## Density and mean nearest-neighbour distance for a set of crystals of space group R-3m that contain oxygen

For 20 crystals of space group R-3m that contain oxygen, the density and mean nearest-neighbour distance given below were obtained from rigid-ion Morse calculations carried out in LAMMPS. No calculation is needed for the mean atomic mass, which follows from the composition given by the formula.

```
crystal     density (g/cm³)  mean nearest-neighbour distance (Å)  mean atomic mass (u)
BaSrO2                 5.67                                2.630                  64.2
SrCa3O4                3.93                                2.417                  34.0
MgMnO2                 4.52                                2.157                  27.8
Sr2TiSnO6              5.70                                2.145                  43.8
Mg6ZnO7                4.05                                2.113                  23.1
MgNiO2                 5.10                                2.104                  28.7
ZnCoO2                 6.98                                2.097                  39.1
NiO                    6.75                                2.095                  37.3
Zn2Ni3O5               7.03                                2.090                  38.7
MgZn4O5                6.64                                2.089                  36.6
Cr3FeCo2O8             5.18                                1.980                  32.7
Mg3ZnSn2O8             5.19                                1.972                  36.0
CrFe3Co2O8             5.33                                1.972                  33.2
MgZn3Sn2O8             6.13                                1.968                  41.8
Zr3SiO8                5.54                                1.925                  35.8
CuCrO2                 5.46                                1.888                  36.9
Mg3ZnGe2O8             4.75                                1.840                  29.4
Mg3ZnSi2O8             3.98                                1.766                  23.0
TiSiO4                 1.94                                1.675                  23.3
TiSi3O8                1.95                                1.619                  21.7
```

With 7.03 g/cm³, Zn2Ni3O5 has the highest density of all entries, whereas the density of TiSiO4, 1.94 g/cm³, is the lowest. Mean atomic mass and density are positively correlated in this set: crystals whose mean atomic mass is higher mostly have a higher density. The trend does not hold for BaSrO2 and NiO. Although the mean atomic mass of BaSrO2, 64.2 u, is higher than that of NiO, 37.3 u, the density of BaSrO2 (5.67 g/cm³) is lower than that of NiO (6.75 g/cm³). Compared with NiO, BaSrO2 has heavier atoms and yet a lower density. Its atoms take up more room (18.8 Å³ against 9.2 Å³ per atom), and because density equals mean atomic mass over volume per atom, this fully accounts for the result. For Mg3ZnSi2O8 and TiSiO4, the mean atomic mass is almost the same (23.0 u versus 23.3 u), whereas the density differs clearly (3.98 g/cm³ versus 1.94 g/cm³). Averaged over the 3 crystals that contain titanium, the density is 3.20 g/cm³. For the remaining crystals the mean is 5.43 g/cm³.